The following table covers 6 crystals of space group Fd-3m and gives their density and phonon-limited resistivity at 300 K as calculated with PBEsol in the unnamed code.

| crystal | density (g/cm³) | resistivity from phonons at 300 K (μΩ cm) |
|---|---|---|
| WMo | 14.966 | 6.0 |
| VW | 13.603 | 7.5 |
| Zr2C | 6.359 | 16.1 |
| TiW | 12.266 | 19.9 |
| Ti2C | 4.582 | 20.2 |
| LiAl | 1.785 | 35.3 |

The phonon-limited resistivity at 300 K ranges from 6.0 μΩ cm for WMo up to 35.3 μΩ cm for LiAl. The density and the phonon-limited resistivity at 300 K mostly move in opposite directions across the table. TiW and Zr2C go the other way. TiW has the higher density, 12.266 g/cm³ against 6.359 g/cm³, and still its phonon-limited resistivity at 300 K is higher, 19.9 μΩ cm against 16.1 μΩ cm.